# Films with (110) faces: electron affinity, ionisation energy and minimum direct gap

The electron affinity, ionisation energy and minimum direct gap below were calculated for 12 films with (110) faces with PBE+D3, using VASP. All crystal structures had been relaxed with another method, PBE, before these runs.

| crystal | crystal structure | film | electron affinity (eV) | ionisation energy (eV) | minimum direct gap (eV) |
|---|---|---|---|---|---|
| SiCO4(110) | C222_1 | 4.5 Å | 2.223 | 8.6 | 6.45 |
| RbKCl2(110) | P4/mmm | 19.7 Å | 1.292 | 6.1 | 4.76 |
| MgZnO2(110) | P4/mmm | 8.6 Å | 3.417 | 4.6 | 2.45 |
| SiC(110) | zinc blende | 10.8 Å, H-capped | 3.263 | 5.1 | 1.91 |
| NaS2(110) | I-42d | 10.3 Å | 3.594 | 5.4 | 1.84 |
| SiO2(110) | C222_1 | 13.1 Å | 4.928 | 6.5 | 1.58 |
| CuBr(110) | zinc blende | 12.1 Å | 4.044 | 5.2 | 1.47 |
| GaCuSe2(110) | I-42d | 8.0 Å | 4.157 | 5.1 | 0.99 |
| CuInS2(110) | I-42d | 5.9 Å | 4.287 | 5.2 | 0.92 |
| InCuSe2(110) | I-42d | 8.3 Å | 4.410 | 5.0 | 0.61 |
| CdO(110) | zinc blende | 10.9 Å | 5.197 | 5.7 | 0.48 |
| InSb(110) | zinc blende | 14.1 Å | 4.118 | 4.5 | 0.41 |

The largest minimum direct gap belongs to SiCO4(110) at 6.45 eV, the smallest minimum direct gap to InSb(110) at 0.41 eV. Where the minimum direct gap is larger, the electron affinity is usually smaller. Compare SiO2(110) and InSb(110): the minimum direct gap of SiO2(110) is larger (1.58 eV against 0.41 eV), but its electron affinity is larger (4.928 eV against 4.118 eV). Crystals that contain indium (3 in the table) average 0.65 eV in minimum direct gap, the rest 2.44 eV.